# Elastic constant C11, mean nearest-neighbour distance and elastic constant C12 of crystals with the half-Heusler structure

Below you find the elastic constant C11, mean nearest-neighbour distance and elastic constant C12 of 14 crystals with the half-Heusler structure. None of these values were measured. They were calculated with MACE-MPA-0 in MACE 0.3.16.

| crystal | C11 (GPa) | mean nearest-neighbour distance (Å) | C12 (GPa) |
|---|---|---|---|
| KNaO | 74 | 2.6515 | 11 |
| BaICl | 43 | 3.4288 | 18 |
| LiInGe | 68 | 2.7578 | 31 |
| LiTbSi | 114 | 2.7111 | 45 |
| ScPdSn | 105 | 2.7918 | 63 |
| PdSiAs | 118 | 2.5916 | 89 |
| FeSiAs | 130 | 2.3903 | 100 |
| ScNiP | 215 | 2.4460 | 100 |
| ScRhS | 120 | 2.6047 | 121 |
| VNiSi | 229 | 2.3732 | 137 |
| PdMoSi | 238 | 2.5190 | 153 |
| HfPtSi | 257 | 2.6360 | 153 |
| NbPtSi | 214 | 2.5894 | 170 |
| VPtSi | 220 | 2.5058 | 173 |

The elastic constant C12 and the elastic constant C11 tend to move together. Where the elastic constant C12 is higher, the elastic constant C11 is usually higher too. A few crystals may not follow this. Here is one exception. The elastic constant C12 of NbPtSi is 170 GPa, and that of VNiSi is 137 GPa. So NbPtSi has the higher elastic constant C12. But the elastic constant C11 of NbPtSi is lower: 214 GPa, compared with 229 GPa for VNiSi.